For 15 crystals of space group P3m1 that contain sulfur we calculated the lattice parameters a with PBE+D3(BJ), using GPAW. The results are collected in the table below. Unlike the other columns, the mean atomic mass is obtained from the formula rather than from the calculations.

| crystal | a (Å) | mean atomic mass (u) |
|---|---|---|
| Hf2Pt2Se7S | 3.7067 | 111 |
| Cd2HgSeS2 | 4.2134 | 95 |
| VMoTe2S2 | 3.3262 | 78 |
| TaMoSeS3 | 3.2595 | 75 |
| TiSnTeSeS2 | 3.6493 | 73 |
| TiReW2S8 | 3.1967 | 72 |
| ZnIn2Ag2S5 | 3.9594 | 67 |
| HfTaVS6 | 3.4014 | 67 |
| TiSn3Se3S5 | 3.6567 | 67 |
| Zr4Se3S5 | 3.6672 | 64 |
| GeSeS | 3.5059 | 61 |
| ZrVSe2S2 | 3.5018 | 61 |
| Ti2ReWS8 | 3.2347 | 60 |
| Ga8SeS7 | 3.6278 | 54 |
| Ti2Sn2SeS7 | 3.5495 | 53 |

For the crystals in the table, the lattice parameter a and the mean atomic mass appear to be unrelated. The largest lattice parameter a in the table is that of Cd2HgSeS2 (4.2134 Å), and the smallest is that of TiReW2S8 (3.1967 Å). Although their lattice parameters a are nearly equal, at 3.7067 Å for Hf2Pt2Se7S and 3.6672 Å for Zr4Se3S5, the two crystals differ markedly in mean atomic mass: 111 u against 64 u.